Density and formation energy for a set of crystals that contain selenium

This table gives calculated values of the density and formation energy for 9 crystals that contain selenium. The calculations used rev-vdW-DF2 as implemented in VASP. The mean atomic mass follows from the formula alone and does not come from the calculations.

```
crystal     structure  density (g/cm³)  mean atomic mass (u)  formation energy (eV/atom)
HgSe4S         Pmn2_1              4.7                 91.42                       0.160
GeSeS              Pm              4.8                 61.22                      -0.216
Ge2SeS         P2_1/c              4.8                 64.07                      -0.318
Ge4TeSeS2          Cm              4.9                 70.15                      -0.248
Fe3Cu3Se5S       P3m1              5.7                 65.42                      -0.092
VMoSnSe6         P3m1              6.2                 82.16                      -0.408
Mo4Se5S3           Cm              6.2                 72.90                      -0.814
TaMoSe4          C2/m              7.7                 98.80                      -0.736
W2TeSe3        Pmn2_1              9.3                122.03                      -0.413
```

On the whole, the crystals whose formation energy is higher are those whose density is lower. Fe3Cu3Se5S and Ge2SeS go against this tendency. The formation energy of Fe3Cu3Se5S is higher (-0.092 eV/atom against -0.318 eV/atom), while its density is higher: 5.7 g/cm³ against 4.8 g/cm³. A similar formation energy does not guarantee a similar density. VMoSnSe6 (-0.408 eV/atom) and W2TeSe3 (-0.413 eV/atom) are close in formation energy, yet their density is 6.2 g/cm³ and 9.3 g/cm³.